## Table of change in volume per atom and distance to the site's neighbours for point defects in crystals that contain zinc

Here we look at 10 point defects in crystals that contain zinc. Their change in volume per atom and distance to the site's neighbours were calculated with r2SCAN in the unnamed code and are given in the table.

```
crystal      crystal structure                                             defect  change in volume (%)  mean distance to neighbours (Å)
La2Zn17                   R-3m                         Ca-doped, cell of 38 atoms                  −0.6                             3.30
Zn2NiCu                   Pmmm  12.5% Co, −2.4% biaxial strain in the (010) plane                  −0.4                             2.56
Zn5CdO6                   P3m1                         Al-doped, cell of 48 atoms                  −0.2                             1.80
ZnSe               zinc blende                         Fe-doped, cell of 54 atoms                   0.0                             2.45
ZnInAsTe                   R3m                         Bi-doped, cell of 28 atoms                   0.3                             2.71
Zn2Sn2SbAs3                 C2                         Au-doped, cell of 32 atoms                   0.4                             2.56
Mg3Zn3SeS5                P3m1                         Au-doped, cell of 36 atoms                   0.6                             2.54
BaZn2P2                 I4/mmm                         As-doped, cell of 25 atoms                   0.8                             2.55
ZnCd3Hg2Te6               P3m1                                             25% In                   1.6                             2.92
MgZn2O3                     Cm                                             25% In                   7.1                             2.15
```

Sorting by change in volume per atom leaves the distance to the site's neighbours without a clear pattern. MgZn2O3 with 25% In has the largest change in volume per atom here, 7.1 %, while Ca-doped La2Zn17 has the smallest change in volume per atom, −0.6 %.